We have now calculated the volume per atom and density for 9 crystals of space group C2/m that contain selenium, using PET-OMAD-S in UPET 0.3.1, and the results are collected in the table. Unlike the other columns, the mean atomic mass comes straight from the formula rather than from the calculations.

\begin{tabular}{lrrr}
\hline
crystal & volume per atom (Å³) & density (g/cm³) & mean atomic mass (u) \\
\hline
Pb5Te2Se3 & 30.4 & 8.36 & 152.8 \\
Pb4TeSe3 & 30.1 & 8.24 & 149.2 \\
Pb7Bi4Se13 & 28.6 & 8.03 & 138.0 \\
WSe3 & 22.2 & 7.86 & 105.2 \\
GeSn2Te2Se2 & 27.4 & 6.26 & 103.3 \\
NaInTeSe & 27.5 & 5.19 & 86.1 \\
Cd4SeS3 & 20.4 & 6.37 & 78.1 \\
V2CoSe4 & 16.0 & 7.08 & 68.1 \\
LiAsSe2 & 20.7 & 4.81 & 60.0 \\
\hline
\end{tabular}

On the whole, the volume per atom follows the mean atomic mass upward, although some crystals may not fit the trend. A case that breaks the pattern is WSe3 next to NaInTeSe. Its mean atomic mass is higher, 105.2 u compared with 86.1 u, and still its volume per atom is smaller, 22.2 Å³ compared with 27.5 Å³. Averaged over the 3 crystals that contain lead, the volume per atom is 29.7 Å³. The other crystals average 22.4 Å³.